# Formation energy and volume per atom in a set of crystals that contain niobium

The formation energy and volume per atom shown below were not measured but calculated, with r2SCAN+SOC in the unnamed code, for 13 crystals that contain niobium.

| crystal | structure | formation energy (eV/atom) | volume per atom (Å³) |
|---|---|---|---|
| HfNbN2 | Pmm2 | -1.386 | 11.35 |
| Ta5Nb3N8 | Amm2 | -1.266 | 10.61 |
| TaNbP2 | Cm | -1.064 | 15.85 |
| TiNbAlC | P-3m1 | -0.732 | 14.22 |
| Nb2W2CN3 | P3m1 | -0.695 | 10.55 |
| TaNbP2 | Pmma | -0.627 | 16.09 |
| ZrNbW2N2 | Amm2 | -0.597 | 13.53 |
| Nb4C3N | Fmm2 | -0.540 | 11.38 |
| TiNbAl4 | Amm2 | -0.446 | 15.86 |
| NbAlC | P4/nmm | -0.314 | 13.06 |
| Nb3Ru | Fm-3m | -0.238 | 16.63 |
| TaNb3 | Fm-3m | 0.001 | 18.02 |
| Nb2V | I4/mmm | 0.048 | 16.46 |

There is a clear trend between the volume per atom and the formation energy. On the whole, the crystals with a larger volume per atom also show a higher formation energy. Not every pair follows the trend, however. TaNbP2 (Cm) has a larger volume per atom than Nb4C3N, with 15.85 Å³ compared with 11.38 Å³, but its formation energy of -1.064 eV/atom is lower than the -0.540 eV/atom of Nb4C3N. Looking only at the volume per atom, we could hardly tell HfNbN2 (11.35 Å³) from Nb4C3N (11.38 Å³). Their formation energy, on the other hand, is clearly different, with -1.386 eV/atom and -0.540 eV/atom.